### Crystals that contain nitrogen: density and volume per atom

We calculated density and volume per atom for 10 crystals that contain nitrogen. The runs used SevenNet-l3i5 in SevenNet 0.13.0. Results are in the table. Note on the mass column: it is taken from the formula and was not calculated.

<table>
<tr><th>crystal</th><th>structure</th><th>mean atomic mass (u)</th><th>density (g/cm³)</th><th>volume per atom (Å³)</th></tr>
<tr><td>ScHfN2</td><td>P4/nmm</td><td>63</td><td>9.030</td><td>11.6</td></tr>
<tr><td>TiPbN2</td><td>R-3m</td><td>71</td><td>8.755</td><td>13.4</td></tr>
<tr><td>Zr5TiN6</td><td>P-3m1</td><td>49</td><td>6.869</td><td>11.8</td></tr>
<tr><td>GaBSbN</td><td>R3m</td><td>54</td><td>5.944</td><td>15.1</td></tr>
<tr><td>GaInBN3</td><td>P3m1</td><td>40</td><td>5.864</td><td>11.2</td></tr>
<tr><td>Ti2NO</td><td>R-3m</td><td>31</td><td>5.197</td><td>10.0</td></tr>
<tr><td>Y2ScAlN4</td><td>P2/m</td><td>38</td><td>5.096</td><td>12.5</td></tr>
<tr><td>ScV2BrN2</td><td>P-6m2</td><td>42</td><td>5.091</td><td>13.8</td></tr>
<tr><td>Ge2SiN4</td><td>P2_1/m</td><td>33</td><td>4.546</td><td>12.0</td></tr>
<tr><td>Al3P2N</td><td>I-4m2</td><td>26</td><td>2.656</td><td>16.3</td></tr>
</table>

In most cases, a higher density goes with a higher mean atomic mass. An exception: Ti2NO has a higher density than ScV2BrN2 (5.197 g/cm³, 5.091 g/cm³), but a lower mean atomic mass (31 u, 42 u). ScHfN2 has the highest density in the table, at 9.030 g/cm³. Al3P2N has the lowest, at 2.656 g/cm³. Not every crystal here is known to be possible to make. Some exist only on paper. Calculations of this kind do not settle that.